The table below lists 9 point defects in crystals that contain phosphorus with their maximum gap near the Fermi level and distance to the site's neighbours. All values were calculated with PBEsol in VASP 6.6.1.

\begin{tabular}{lrrrr}
\hline
crystal & crystal structure & defect & max. gap near the Fermi level (eV) & mean distance to neighbours (Å) \\
\hline
Al2AsP & R3m & 14.3\% Sn & 0.77 & 2.591 \\
Al2Ga4AsP5 & Cm & 8.33\% Sn & 0.91 & 2.538 \\
AlInP2 & P3m1 & Si-doped, cell of 36 atoms & 1.05 & 2.493 \\
Ga2InP3 & Cm & 12.5\% Zn & 1.06 & 2.353 \\
Al4As3P & Pmm2 & Te-doped, cell of 32 atoms & 1.21 & 2.703 \\
AlGa2AsP2 & P3m1 & Se-doped, cell of 24 atoms & 1.29 & 2.527 \\
Cs3P2Cl9 & P-3m1 & As-doped, cell of 28 atoms & 2.00 & 2.375 \\
P3N5 & Imm2 & Ge-doped, cell of 32 atoms & 2.55 & 1.796 \\
BaLi2MgP2O8 & P-3 & Ge-doped, cell of 42 atoms & 5.27 & 1.758 \\
\hline
\end{tabular}

The distance to the site's neighbours is largest for Te-doped Al4As3P (2.703 Å) and smallest for Ge-doped BaLi2MgP2O8 (1.758 Å). In most cases, the crystal with the larger distance to the site's neighbours has the smaller maximum gap near the Fermi level. An exception: Te-doped Al4As3P has a distance to the site's neighbours of 2.703 Å and Al2Ga4AsP5 with 8.33% Sn one of 2.538 Å, so the distance to the site's neighbours of Te-doped Al4As3P is larger. Even so, the maximum gap near the Fermi level of Te-doped Al4As3P (1.21 eV) is larger than that of Al2Ga4AsP5 with 8.33% Sn (0.91 eV). The mean distance to the site's neighbours is 2.570 Å for the 5 crystals that contain aluminium and 2.071 Å for all others.